Calculated density and volume per atom for elemental crystals

Here we report the density and volume per atom for 12 elemental crystals, all calculated with PBE using the unnamed plane-wave code. As a rule, PBE slightly overestimates volumes, so the densities it gives are slightly too low.

```
crystal       density (g/cm³)  volume per atom (Å³)
I (I4_1/amd)             4.84                 43.57
Ca (P-1)                 1.58                 42.20
Tl (Pm-3n)              10.63                 31.91
Se (P4/nmm)              4.24                 30.95
Ge (P6_122)              5.12                 23.55
Zr (fcc)                 6.53                 23.19
P (R32)                  2.82                 18.23
W (Cmce)                17.91                 17.04
Re (Cmcm)               19.35                 15.98
F (diamond)              2.18                 14.48
Fe (Pm-3n)               8.06                 11.50
C (P-4n2)                2.42                  8.22
```

The table's largest volume per atom belongs to I (43.57 Å³), its smallest to C (8.22 Å³). In these data, the volume per atom does not follow the density in any clear way. Density in g/cm³ is 1.6605 times the mean atomic mass in u, divided by the volume per atom in Å³.